Calculated surface energy and work function for 9 films with (100) faces (PBEsol, Quantum ESPRESSO).

```
crystal         crystal structure    film  surface energy (J/m²)  work function (eV)
ZrHfAu4(100)                 C2/m  13.1 Å                   1.83                 5.2
CoNiB2(100)                  C2/m   7.2 Å                   2.50                 5.2
CoNiSi4(100)                 C2/m   6.2 Å                   1.49                 5.1
TaWO4(100)                   Cmmm   7.0 Å                   1.49                 5.0
NbAs(100)                  I4_1md   3.4 Å                   2.00                 4.9
Au3Bi(100)                   Pmmn   9.1 Å                   0.88                 4.7
LaNiPtSi2(100)               I4mm   6.3 Å                   1.52                 4.1
ScNbSi2(100)               Pmn2_1   7.3 Å                   2.03                 3.9
Hf2TiN3(100)                 C2/m   6.6 Å                   1.78                 2.6
```

No clear trend links the surface energy to the work function here. The highest surface energy in the table is that of CoNiB2(100) (2.50 J/m²), the lowest that of Au3Bi(100) (0.88 J/m²).